# Crystals with the half-Heusler structure and their Poisson's ratio, density, elastic constant C12 and Debye temperature

For 15 crystals with the half-Heusler structure we compute the Poisson's ratio, density, elastic constant C12 and Debye temperature with PET-OMat-S+D3(BJ), using UPET, and collect the results in the table below.

```
crystal  Poisson's ratio  density (g/cm³)  C12 (GPa)  elastic Debye temperature (K)
LiAlC              0.136              2.7      28.76                           1096
LiZnN              0.207              5.0      45.26                            662
LiZnP              0.167              3.8      37.21                            540
TiCoAs             0.278              7.1     117.03                            490
LiInC              0.196              5.8      27.12                            487
HfNiSi             0.254              9.4      94.85                            426
LiZnAs             0.162              4.9      28.70                            408
LuNiP              0.274              9.1      80.81                            375
LiTlC              0.218              8.9      31.94                            358
TaFeSb             0.284             11.6      95.58                            357
NbRuSb             0.341              9.1     142.46                            338
LuNiSb             0.220             10.0      47.96                            326
ZrPtGe             0.334             10.3     135.29                            305
LuNiBi             0.224             11.7      43.00                            274
NbRuBi             0.364             10.9     119.94                            256
```

NbRuSb shows the highest elastic constant C12 in the table (142.46 GPa), while LiInC shows the lowest (27.12 GPa). As a rule, though not without exception, the crystals with the higher Poisson's ratio also show the higher elastic constant C12.

One exception concerns LiInC and LiAlC: LiInC has the higher Poisson's ratio, 0.196 compared with 0.136, but its elastic constant C12, 27.12 GPa, is lower than the 28.76 GPa of LiAlC. The 6 crystals that contain lithium have a mean elastic constant C12 of 33.16 GPa, the others one of 97.44 GPa.